**Films with (010) faces: electron affinity and ionisation energy**

Below are electron affinity and ionisation energy for 7 films with (010) faces. The values come from optB88-vdW calculations run in CP2K 2026.2. Before these calculations, all structures had been relaxed with PBE.

| crystal | crystal structure | film | electron affinity (eV) | ionisation energy (eV) |
|---|---|---|---|---|
| BaI2(010) | Pnma | 8.2 Å | 3.013 | 6.53 |
| Ta2O5(010) | Cmmm | 19.7 Å | 4.899 | 5.88 |
| InCuSeS(010) | Cc | 12.2 Å | 4.713 | 5.17 |
| TaNbAsP(010) | Imm2 | 3.4 Å | 5.107 | 5.14 |
| Pb6SeS5(010) | C2/m | 19.2 Å | 4.184 | 4.42 |
| Sc5InN6(010) | C2/m | 14.5 Å | 3.380 | 3.94 |
| Sc4AlInN6(010) | Pmmn | 14.2 Å | 3.106 | 3.63 |

Sorting by ionisation energy does not bring out any clear order in electron affinity. 5.107 eV for TaNbAsP(010) is the largest electron affinity listed. The smallest is 3.013 eV, for BaI2(010).